We report the bulk modulus and formation energy of 10 crystals that contain niobium. Every value results from a calculation with SevenNet-0 in SevenNet.

| crystal | structure | bulk modulus (GPa) | formation energy (eV/atom) |
|---|---|---|---|
| HfTa4NbN6 | Cm | 315 | -1.1712 |
| Nb3Co8 | C2/m | 199 | -0.1445 |
| Nb2SiC | R-3m | 197 | -0.5735 |
| Nb8Ni2SiSn | P422 | 195 | -0.1860 |
| K2TaNbO6 | Fm-3m | 175 | -2.5850 |
| BaSr2Nb3O9 | P4/mmm | 170 | -2.7960 |
| Nb2Al5Cu2Rh5 | P4mm | 170 | -0.6997 |
| Sr2ZrNbO6 | P4/mmm | 157 | -2.9853 |
| YNbO4 | P2_1 | 142 | -3.0194 |
| Sr2NbBiO6 | Amm2 | 39 | -2.4064 |

A higher formation energy mostly goes with a higher bulk modulus in this set. The trend does not hold for Nb8Ni2SiSn and HfTa4NbN6. Although the formation energy of Nb8Ni2SiSn is higher (-0.1860 eV/atom against -1.1712 eV/atom), its bulk modulus is lower (195 GPa against 315 GPa).